**Record of work function and density of states near the Fermi level for films that contain niobium**

Calculated values of work function and density of states near the Fermi level for 11 films that contain niobium are given below. All runs used PBE in PySCF.

```
crystal         crystal structure                     film  work function (eV)  DOS within 0.2 eV of the Fermi level (states/eV per atom)
Nb2W2Mo(100)                 C2/m                   13.2 Å                 4.3                                                       0.74
Nb3Mo4(100)                  C2/m                   10.1 Å                 4.2                                                       1.02
Ta3Nb2C5(001)                   –  11 Å, Nb at the surface                 3.7                                                       0.33
NbAlRu2(110)               P4/mmm                    6.6 Å                 4.8                                                       0.75
NbW(010)                     Cmmm                    9.1 Å                 4.7                                                       0.85
NbN(11-20)                WC type                    5.9 Å                 4.1                                                       0.64
HfNbC2(001)                     –   9 Å, Hf at the surface                 3.7                                                       0.28
NbC(001)                        –   9 Å, Nb at the surface                 3.7                                                       0.40
TaNbRu2(110)               P4/mmm                    4.3 Å                 4.5                                                       1.18
TaNb2(001)                   Fmmm                   14.0 Å                 4.8                                                       1.34
TaNb2N3(10-10)                  –   8 Å, Ta at the surface                 4.0                                                       0.48
```

Crystals with a higher density of states near the Fermi level mostly had a larger work function as well. TaNbRu2(110) and NbAlRu2(110) were one exception. Although TaNbRu2(110) had the higher density of states near the Fermi level (1.18 states/eV per atom, against 0.75 states/eV per atom for NbAlRu2(110)), its work function of 4.5 eV was smaller than the 4.8 eV of NbAlRu2(110). The density of states near the Fermi level was highest for TaNb2(001) (1.34 states/eV per atom) and lowest for HfNbC2(001) (0.28 states/eV per atom).